### Crystals that contain palladium compared by density of states near the Fermi level and Fermi velocity

We calculated the density of states near the Fermi level and Fermi velocity of 14 crystals that contain palladium with PBEsol, running the calculations in FLEUR MaX-R8.1. The table gathers the results. The geometry of each crystal comes from an earlier relaxation with r2SCAN, a separate method. The mean atomic mass was not calculated in the usual sense. You can get it from the formula alone.

<table>
<tr><th>crystal</th><th>DOS within 0.2 eV of the Fermi level (states/eV per atom)</th><th>mean Fermi velocity (×10⁵ m/s)</th><th>mean atomic mass (u)</th></tr>
<tr><td>AlPd (CsCl type)</td><td>0.3</td><td>9.7</td><td>67</td></tr>
<tr><td>AlCuAgPd (F-43m)</td><td>0.3</td><td>10.7</td><td>76</td></tr>
<tr><td>Pd3Sn (I4/mmm)</td><td>0.4</td><td>7.8</td><td>109</td></tr>
<tr><td>PdPtSbI (P3m1)</td><td>0.4</td><td>4.7</td><td>138</td></tr>
<tr><td>PdGe (zinc blende)</td><td>0.5</td><td>9.1</td><td>90</td></tr>
<tr><td>AgPd (WC type)</td><td>0.5</td><td>6.6</td><td>107</td></tr>
<tr><td>Pd2Mo (Immm)</td><td>0.7</td><td>4.5</td><td>103</td></tr>
<tr><td>TiPd (Pmma)</td><td>1.2</td><td>2.9</td><td>77</td></tr>
<tr><td>MnCoPdPt (Pmmm)</td><td>1.2</td><td>2.8</td><td>104</td></tr>
<tr><td>FeNi2Pd (R3m)</td><td>1.3</td><td>2.6</td><td>70</td></tr>
<tr><td>FePdTe2 (P-3m1)</td><td>1.3</td><td>2.9</td><td>104</td></tr>
<tr><td>TaPd (CsCl type)</td><td>1.3</td><td>4.0</td><td>144</td></tr>
<tr><td>PdPt3 (Cmmm)</td><td>1.9</td><td>3.2</td><td>173</td></tr>
<tr><td>PdPt2 (I4/mmm)</td><td>1.9</td><td>3.3</td><td>166</td></tr>
</table>

In this table, Fermi velocity and density of states near the Fermi level tend to pull against each other, with a higher Fermi velocity in most cases pairing with a lower density of states near the Fermi level. The trend breaks for PdPt2 and MnCoPdPt: PdPt2 has a higher Fermi velocity (3.3 ×10⁵ m/s, against 2.8 ×10⁵ m/s for MnCoPdPt), but the density of states near the Fermi level of PdPt2 is higher, at 1.9 states/eV per atom against 1.2 states/eV per atom. Calculations like these do not tell us whether all of these crystals can actually be made. Some of them exist only on paper.